The table below collects the electron affinity and ionisation energy for 7 films that contain gallium, computed with WC in SIESTA. These calculations start from structures relaxed earlier with another method, namely LDA.

| crystal | crystal structure | film | electron affinity (eV) | ionisation energy (eV) |
|---|---|---|---|---|
| GaN(110) | – | 8 Å, Ga at the surface | 3.952 | 5.64 |
| Al2Ga3N5(110) | – | 8 Å, Al at the surface | 3.605 | 5.28 |
| Ga3In2N5(110) | – | 8 Å, In at the surface | 4.455 | 4.54 |
| Ga3B2N5(110) | – | 8 Å, B at the surface | 4.690 | 5.97 |
| GaInSbAs(11-20) | R3m | 6.4 Å | 4.665 | 4.71 |
| AlGa2P3(11-20) | P3m1 | 3.8 Å | 3.649 | 5.57 |
| GaAs(110) | Pa-3 | 9.7 Å | 4.185 | 4.63 |

Knowing the electron affinity of one of these crystals wouldn't let us guess its ionisation energy with any confidence. If we look down the electron affinity column, Ga3B2N5(110) has the largest electron affinity, 4.690 eV, while Al2Ga3N5(110) has the smallest electron affinity, 3.605 eV.